For 6 crystals that contain sulfur, the band gap and effective electron mass were calculated with RPBE using PySCF. The results are collected in the following table. The geometries were taken from an earlier relaxation carried out with PBEsol. Mean atomic masses are included for reference. They follow from the formula and are not outputs of the calculations.

| crystal | band gap (eV) | mean atomic mass (u) | electron mass (mₑ) |
|---|---|---|---|
| BaPb2S3 (P-3m1) | 1.177 | 108.0 | 0.239 |
| Sb2SeSI2 (Pmn2_1) | 1.252 | 101.4 | 0.387 |
| Sb4SeS3I4 (Pm) | 1.282 | 97.5 | 0.422 |
| Cd2PbS3 (Cc) | 1.967 | 88.0 | 0.758 |
| BaCa2S3 (P-3m1) | 2.179 | 52.3 | 0.413 |
| AlGa2InS6 (R3) | 0.984 | 47.4 | 0.118 |

Crystals with a larger effective electron mass tend to have a larger band gap as well, although the relation is not strict. One departure from the trend concerns Sb4SeS3I4 and BaCa2S3. With an effective electron mass of 0.422 mₑ, Sb4SeS3I4 lies above BaCa2S3 at 0.413 mₑ, but its band gap, 1.282 eV, is smaller than that of BaCa2S3, 2.179 eV. The band gap ranges from 0.984 eV for AlGa2InS6 to 2.179 eV for BaCa2S3.

Band gaps calculated with RPBE are usually smaller than measured ones.